### Data on crystals of space group R3c: transverse speed of sound and lattice parameter c

The table below gives the transverse speed of sound and lattice parameter c of 8 crystals of space group R3c, calculated with PBE in Quantum ESPRESSO 7.5.

```
crystal  transverse speed of sound (km/s)   c (Å)
MgSiO3                                5.9  12.568
LiNbO3                                3.5  14.014
ScInO3                                3.5  14.611
AlInS3                                3.0  17.023
LiTaO3                                3.4  13.913
AlInO3                                4.0  13.497
NaNbO3                                3.1  13.898
ScAlO3                                5.0  13.349
```

At 5.9 km/s, the transverse speed of sound of MgSiO3 is the highest in the table. The transverse speed of sound of AlInS3, at 3.0 km/s, is the lowest. Crystals with a larger lattice parameter c tend to have a lower transverse speed of sound. One departure from the tendency involves ScInO3 and NaNbO3. Although ScInO3 has the larger lattice parameter c of the two, at 14.611 Å against 13.898 Å, its transverse speed of sound of 3.5 km/s is higher than the 3.1 km/s of NaNbO3.